Crystals that contain yttrium, computed elastic constant C13, elastic constant C12 and transverse speed of sound

Calculated values of elastic constant C13, elastic constant C12 and transverse speed of sound for 9 crystals that contain yttrium follow. Method: MACE-MPA-0. Program: MACE 0.3.16.

```
crystal,C13 (GPa),C12 (GPa),transverse speed of sound (km/s)
YAlN2 (R-3m),82.52,142,4.2
GdY2N3 (P-3m1),79.15,83,4.1
Y2AlInO6 (R3),94.88,139,3.5
Y6MoO12 (R-3),86.89,108,3.4
YScIn2O6 (P-3m1),106.69,140,3.2
Y2O3 (P-3m1),101.97,138,2.9
CaY2CrO6 (R-3),37.72,104,2.8
LaYRu6B4 (P6/mmm),111.23,149,2.8
LuYS3 (R32),50.80,59,2.4
```

In most cases, the elastic constant C13 is higher where the elastic constant C12 is higher. Compare YAlN2 and Y2O3: elastic constant C12 142 GPa against 138 GPa, elastic constant C13 82.52 GPa against 101.97 GPa. Despite the higher elastic constant C12, YAlN2 has the lower elastic constant C13. The highest elastic constant C13 belongs to LaYRu6B4, at 111.23 GPa. The lowest elastic constant C13 belongs to CaY2CrO6, at 37.72 GPa.